Calculated effective hole mass and band gap of 9 crystals of three elements (PBEsol, GPAW). All calculations used structures relaxed earlier with r2SCAN+rVV10. The formula alone gives the mean atomic mass. It is not a calculated result.

```
crystal            hole mass (mₑ)  band gap (eV)  mean atomic mass (u)
ZnSnO2 (P4mm)                 1.5            1.4                 54.02
Ge2SeS (P1)                   1.1            0.9                 64.07
Ge2SeS (P2_1/c)               1.1            0.9                 64.07
Ge3PbS4 (Pm)                  1.7            0.8                 69.17
Ge2Bi2Te5 (P-3m1)             0.1            0.6                133.47
GeSnO2 (P4mm)                 1.4            0.5                 55.83
Ge2TeSe (P2_1/m)              0.5            0.5                 87.96
W3Te4Se2 (P3m1)               0.6            0.4                135.54
Ge2TeSe (Pmn2_1)              0.2            0.4                 87.96
```

- The effective hole mass is largest for Ge3PbS4 (1.7 mₑ) and smallest for Ge2Bi2Te5 (0.1 mₑ).
- In most cases a crystal with a higher mean atomic mass has a smaller effective hole mass.
- The trend does not hold for Ge3PbS4 and GeSnO2. Ge3PbS4 has the higher mean atomic mass, 69.17 u against 55.83 u, but its effective hole mass is larger, 1.7 mₑ against 1.4 mₑ.
- Likewise, W3Te4Se2 has a higher mean atomic mass than Ge2TeSe (Pmn2_1) (135.54 u against 87.96 u), and its effective hole mass (0.6 mₑ) is nonetheless larger than that of Ge2TeSe (Pmn2_1) (0.2 mₑ).
- The 4 crystals that contain tellurium have a mean effective hole mass of 0.3 mₑ, the others one of 1.4 mₑ.

With PBEsol, calculated band gaps tend to be smaller than measured values.